The table lists change in volume per atom and density of states near the Fermi level for 10 point defects in crystals that contain selenium, calculated at the rev-vdW-DF2 level with Quantum ESPRESSO.

\begin{tabular}{lrrrr}
\hline
crystal & crystal structure & defect & change in volume (\%) & DOS within 0.4 eV of the Fermi level (states/eV per atom) \\
\hline
NbMoSe4 & P-6m2 & 25\% Sb & 1.8 & 0.8 \\
PdSe2 & Pa-3 & 25\% Co & -5.6 & 0.6 \\
TiWSe4 & P-6m2 & Sc-doped, cell of 24 atoms & 2.2 & 0.5 \\
TaWTe2Se2 & P3m1 & 12.5\% I & -1.2 & 0.5 \\
TiPbSe2S2 & P3m1 & Nb-doped, cell of 24 atoms & -0.1 & 0.4 \\
TaWSe4 & P-6m2 & Te-doped, cell of 24 atoms & 1.7 & 0.4 \\
TiMoSe4 & P-6m2 & 11.1\% Nb & 0.0 & 0.3 \\
Pt3Se5S & Cm & As-doped, cell of 27 atoms & -0.9 & 0.3 \\
TiSn2Se3S3 & P3m1 & 12.5\% Bi & 1.1 & 0.2 \\
AlCuSe2 & Amm2 & Si-doped, cell of 36 atoms & 0.1 & 0.2 \\
\hline
\end{tabular}

Across the table, the density of states near the Fermi level gives little indication of the change in volume per atom. A mean density of states near the Fermi level of 0.3 states/eV per atom holds for the 3 crystals that contain sulfur, compared with 0.5 states/eV per atom for the others.